### Crystals of three elements, calculated densities of states at the Fermi level

This page collects calculated densities of states at the Fermi level for 9 crystals of three elements. The calculations used WC in FLEUR. Before these calculations, all structures had been relaxed with PBEsol. The mean atomic mass is not a calculated result. It follows from the formula.

| crystal | structure | DOS at the Fermi level (states/eV per atom) | mean atomic mass (u) |
|---|---|---|---|
| Ta2VC2 | R-3m | 0.338 | 87.37 |
| HfTaC2 | R-3m | 0.283 | 95.87 |
| Cd3Pd3Sb2 | Pm | 0.397 | 112.50 |
| La3ScIn4 | I4mm | 1.055 | 115.12 |
| CoNi3Sn4 | R3 | 0.576 | 88.73 |
| CoPt3Sn4 | R3m | 0.510 | 139.88 |
| VNiCu | Imm2 | 0.683 | 57.73 |
| CaLa3In4 | I4mm | 0.952 | 114.51 |
| Ta2CrC2 | R-3m | 0.563 | 87.58 |

Of all entries, La3ScIn4 has the highest density of states at the Fermi level, 1.055 states/eV per atom. HfTaC2 has the lowest one, 0.283 states/eV per atom. Sorting by mean atomic mass does not bring any clear order into the density of states at the Fermi level. The mean density of states at the Fermi level is 0.395 states/eV per atom for the 3 crystals that contain tantalum. It is 0.696 states/eV per atom for all other entries.